## Selected aluminium-doped crystals and their calculated substitution energy and density of states near the Fermi level

The following table presents the substitution energy and density of states near the Fermi level of 12 aluminium-doped crystals, as calculated with PBEsol using Quantum ESPRESSO.

<table>
<tr><th>crystal</th><th>crystal structure</th><th>defect</th><th>substitution energy (eV)</th><th>DOS within 0.4 eV of the Fermi level (states/eV per atom)</th></tr>
<tr><td>HfB2</td><td>P6/mmm</td><td>Al-doped, +1.6% biaxial strain in the (0001) plane, cell of 24 atoms</td><td>3.62</td><td>0.090</td></tr>
<tr><td>TiNiSi4</td><td>R-3m</td><td>Al-doped, cell of 24 atoms</td><td>3.28</td><td>0.485</td></tr>
<tr><td>ScTiN2</td><td>P4/mmm</td><td>Al-doped, cell of 32 atoms</td><td>1.90</td><td>0.274</td></tr>
<tr><td>Si7C</td><td>R3</td><td>Al-doped, cell of 32 atoms</td><td>0.66</td><td>0.164</td></tr>
<tr><td>SiGeSn</td><td>P3m1</td><td>Al-doped, cell of 24 atoms</td><td>0.21</td><td>0.134</td></tr>
<tr><td>MnTe</td><td>NiAs type</td><td>Al-doped, cell of 36 atoms</td><td>0.07</td><td>0.427</td></tr>
<tr><td>VMo4Si2Ge</td><td>I4/mcm</td><td>Al-doped, cell of 32 atoms</td><td>-0.17</td><td>0.608</td></tr>
<tr><td>TiTaSi4</td><td>Amm2</td><td>Al-doped, cell of 30 atoms</td><td>-0.22</td><td>0.371</td></tr>
<tr><td>GaW3</td><td>Pm-3n</td><td>Al-doped, cell of 32 atoms</td><td>-0.42</td><td>0.382</td></tr>
<tr><td>BaCu2As2</td><td>I4/mmm</td><td>Al-doped, cell of 25 atoms</td><td>-0.57</td><td>0.426</td></tr>
<tr><td>CdGeP2</td><td>R3m</td><td>Al-doped, cell of 28 atoms</td><td>-1.05</td><td>0.248</td></tr>
<tr><td>Cr2CuS4</td><td>spinel</td><td>Al-doped, cell of 28 atoms</td><td>-1.49</td><td>0.307</td></tr>
</table>

No evident connection between the substitution energy and the density of states near the Fermi level can be discerned in these data.